Summary: elastic constant C13, elastic constant C12 and Young's modulus of crystals of space group R-3m that contain carbon

The table lists the elastic constant C13, elastic constant C12 and Young's modulus of 7 crystals of space group R-3m that contain carbon, which I calculated with GFN1-xTB in tblite 0.8.0. The mean atomic mass is taken from the formula and is not an output of the calculations.

```
crystal	C13 (GPa)	C12 (GPa)	mean atomic mass (u)	Young's modulus (GPa)
GeC	61	76.25	42.32	231
C	2	336.62	12.01	275
Ti3V2CN4	145	179.82	31.35	292
SiC	85	105.58	20.05	309
Ti4MoC5	152	151.55	34.75	325
Ti4VC5	175	180.94	30.25	340
SiC4	166	125.29	15.23	589
```

Most crystals with a higher Young's modulus also have a higher elastic constant C13. Compared with GeC, C has a higher Young's modulus (275 GPa against 231 GPa) and still an elastic constant C13 that is lower (2 GPa against 61 GPa). At the top of the range in elastic constant C13 is Ti4VC5 with 175 GPa, at the bottom C with 2 GPa.